### Formation energy and volume per atom for crystals that contain antimony

Each row holds one of 14 crystals that contain antimony. The columns give the formation energy and volume per atom, calculated with rev-vdW-DF2 in VASP 6.6.1.

```
crystal,formation energy (eV/atom),volume per atom (Å³)
CuSbH4 (Cmmm),0.53,10.736
BSbP2 (P3m1),0.25,19.996
FeSbTe4 (P2/m),-0.07,26.667
Al2In3Sb5 (I-4m2),-0.09,33.251
GeSb4Te7 (P-3m1),-0.13,31.621
GeSnSb8Te14 (P2/m),-0.15,32.004
GaB5SbN5 (P3m1),-0.15,10.125
GeSb4S4 (P-3m1),-0.25,24.785
GeSnSb2Se5 (R3m),-0.29,26.828
B3SbN2 (C2/m),-0.33,11.447
BiSbS4 (P1),-0.38,23.669
In3GeSbSe7 (P3m1),-0.40,25.378
GaGeSbS4 (R3m),-0.43,21.421
B5SbN6 (Cm),-0.96,11.357
```

The largest volume per atom in the table belongs to Al2In3Sb5, at 33.251 Å³. The smallest belongs to GaB5SbN5, at 10.125 Å³. In this table, the volume per atom does not follow the formation energy in any clear way.

Calculations of this kind do not show whether all of these crystals can be made. Some of them exist only on paper.